**Crystals of space group I4_1/amd that contain tantalum: lattice parameter c, mean nearest-neighbour distance, density and band gap**

Calculations with PBE in VASP 6.6.1 were carried out for 6 crystals of space group I4_1/amd that contain tantalum. The table gives the resulting lattice parameter c, mean nearest-neighbour distance, density and band gap.

\begin{tabular}{lrrrr}
\hline
crystal & c (Å) & mean nearest-neighbour distance (Å) & density (g/cm³) & band gap (eV) \\
\hline
TaGaO4 & 6.47 & 1.863 & 7.66 & 3.6 \\
TaBO4 & 5.53 & 1.578 & 7.80 & 3.5 \\
TaBiO4 & 6.85 & 1.954 & 7.76 & 3.0 \\
TaBiSe4 & 7.10 & 2.488 & 3.17 & 2.5 \\
HfTa & 6.83 & 2.960 & 14.95 & 0.0 \\
TaW & 6.49 & 2.808 & 17.76 & 0.0 \\
\hline
\end{tabular}

A larger band gap generally goes together with a smaller mean nearest-neighbour distance in this table. Comparing TaGaO4 with TaBO4 gives a counterexample. The band gap is larger for TaGaO4 (3.6 eV against 3.5 eV), while the mean nearest-neighbour distance is larger (1.863 Å against 1.578 Å). For the 3 entries that contain oxygen, the band gap averages 3.4 eV. The remaining entries average 0.8 eV.